### Calculated density and mean nearest-neighbour distance of crystals of space group Pmn2_1

The table collects the calculated density and mean nearest-neighbour distance of 13 crystals of space group Pmn2_1, obtained with PBE as implemented in VASP 6.6.1. The mean atomic mass is not a result of the calculations but follows directly from the chemical formula.

| crystal | density (g/cm³) | mean atomic mass (u) | mean nearest-neighbour distance (Å) |
|---|---|---|---|
| MgCdTe2 | 4.59 | 98 | 2.8300 |
| In2SbP | 5.11 | 96 | 2.6475 |
| ZnCdSe2 | 5.24 | 84 | 2.5333 |
| Ru2SiGe | 8.77 | 76 | 2.4764 |
| TaNb2N3 | 10.35 | 68 | 2.2302 |
| Cr2PI | 5.46 | 65 | 2.5590 |
| Cr2AsP | 6.58 | 52 | 2.3354 |
| ZrSnO4 | 5.89 | 46 | 2.0964 |
| Cu3PS4 | 4.12 | 44 | 2.1744 |
| CdSeO4 | 4.88 | 43 | 1.7773 |
| CaPbH4 | 5.28 | 42 | 2.3054 |
| GaAlN2 | 4.63 | 31 | 1.9231 |
| Si3C | 2.68 | 24 | 1.9353 |

In most cases, the mean nearest-neighbour distance is larger where the mean atomic mass is higher. Counter to the trend, ZrSnO4 shows a mean nearest-neighbour distance of 2.0964 Å, which is smaller than the 2.3054 Å found for CaPbH4, even though ZrSnO4 has the higher mean atomic mass (46 u against 42 u). Values of the mean nearest-neighbour distance range from 1.7773 Å for CdSeO4 to 2.8300 Å for MgCdTe2.